Effective hole mass, mean nearest-neighbour distance and effective electron mass across sheets that contain indium

Calculated values of the effective hole mass, mean nearest-neighbour distance and effective electron mass are reported here for 8 sheets that contain indium. All calculations used r2SCAN as implemented in VASP 6.6.1.

| crystal | hole mass (mₑ) | mean nearest-neighbour distance (Å) | electron mass (mₑ) |
|---|---|---|---|
| InSe | 3.95 | 2.66 | 0.2 |
| In6Se5S | 5.08 | 2.62 | 0.2 |
| AlGa2In3Te2Se4 | 0.28 | 2.55 | 0.2 |
| In4SeS3 | 4.01 | 2.54 | 0.2 |
| Ga2InTeSe2 | 0.26 | 2.54 | 0.2 |
| Al3In3Te2Se4 | 0.29 | 2.53 | 0.3 |
| InSiTeS2 | 0.68 | 2.32 | 0.5 |
| In2Si2TeS5 | 0.57 | 2.28 | 0.6 |

The mean nearest-neighbour distance ranges from 2.28 Å for In2Si2TeS5 to 2.66 Å for InSe. The table shows effective electron mass and mean nearest-neighbour distance moving in opposite directions: where the effective electron mass is larger, the mean nearest-neighbour distance is mostly smaller.